Maximum gap near the Fermi level and maximum atomic spin moment across point defects in crystals that contain boron

The table lists maximum gap near the Fermi level and maximum atomic spin moment for 6 point defects in crystals that contain boron, calculated at the TPSS level with VASP. Before these calculations, each structure was relaxed with PBEsol.

| crystal | crystal structure | defect | max. gap near the Fermi level (eV) | max. spin moment of an atom (μB) |
|---|---|---|---|---|
| B2O3 | P3_121 | B interstitial, cell of 46 atoms | 1.792 | 0.26 |
| AlB3N4 | Amm2 | N vacancy (next to 4 B), cell of 47 atoms | 1.845 | 0.24 |
| AlBN2 | P-4m2 | Al vacancy, cell of 63 atoms | 2.299 | 0.17 |
| MgTiB2O6 | R-3 | Ti-on-Mg antisite, cell of 40 atoms | 2.713 | 0.79 |
| BN | Cmc2_1 | Si-doped, +1.6% biaxial strain in the (11-20) plane, cell of 32 atoms | 2.768 | 0.18 |
| KBe2BO3F2 | R32 | N-doped, cell of 36 atoms | 4.214 | 0.56 |

The maximum gap near the Fermi level is largest for N-doped KBe2BO3F2, at 4.214 eV, and smallest for the B interstitial in B2O3, at 1.792 eV. Here the maximum gap near the Fermi level does not follow the maximum atomic spin moment in any evident way.